The effective electron mass, lattice parameter a and band gap of some crystals of space group F-43m

The table gives calculated values for 6 crystals of space group F-43m. It shows the effective electron mass, lattice parameter a and band gap. We used PBEsol+U in Quantum ESPRESSO 7.5 for all of them.

```
crystal,electron mass (mₑ),a (Å),band gap (eV)
TiSiO4,3.42,7.9012,4.23
BaSrHfTiO6,0.63,8.0740,2.78
SnSiO4,0.49,8.1307,2.93
BaSrTiSnO6,0.48,8.0373,3.10
MgHfTiPbO6,0.45,7.9549,1.78
SrLaZnSbO6,0.28,7.9672,2.55
```

Looking at the effective electron mass and the lattice parameter a together, we find no clear relation between them. The lattice parameter a is largest for SnSiO4, at 8.1307 Å. It is smallest for TiSiO4, at 7.9012 Å.